The table lists the band gap and density of 8 crystals of space group C2/c, calculated with PBE in the unnamed plane-wave code.

| crystal | band gap (eV) | density (g/cm³) |
|---|---|---|
| Ca5Ge2N6 | 2.0 | 3.56 |
| MoS2 | 1.4 | 4.09 |
| I | 0.9 | 4.29 |
| TiTl2Te3 | 0.1 | 7.32 |
| ZnSiP2 | 0.0 | 3.74 |
| Rb | 0.0 | 1.53 |
| Pd | 0.0 | 11.00 |
| Na | 0.0 | 1.00 |

The density varies without clear dependence on the band gap in this table.

With PBE, volumes tend to come out slightly too large, and densities correspondingly slightly too small.